# Computed minimum direct gap and mean nearest-neighbour distance of crystals that contain oxygen

This record gives calculated minimum direct gap and mean nearest-neighbour distance for 12 crystals that contain oxygen. The calculations were run in Quantum ESPRESSO with WC.

```
crystal,minimum direct gap (eV),mean nearest-neighbour distance (Å)
Zn3CdO4 (Amm2),0.233,1.980
Ca3SeO2 (P-3m1),1.649,2.522
SiO2 (fluorite),1.909,1.972
LaNbO4 (P-4m2),2.029,2.157
SrTiO3 (cubic perovskite),2.201,2.110
K2GePbO4 (C2),2.985,2.077
NaLiO (P4/nmm),3.220,2.135
BaZrO3 (cubic perovskite),3.329,2.267
YAlO3 (cubic perovskite),3.412,1.994
HfSO (P2_13),3.521,2.237
LaYAl2O6 (I-42m),3.606,1.998
ScBO3 (R-3c),4.271,1.530
```

Of all entries, ScBO3 had the largest minimum direct gap (4.271 eV) and Zn3CdO4 the smallest (0.233 eV). Across these crystals, the minimum direct gap gave no useful indication of the mean nearest-neighbour distance.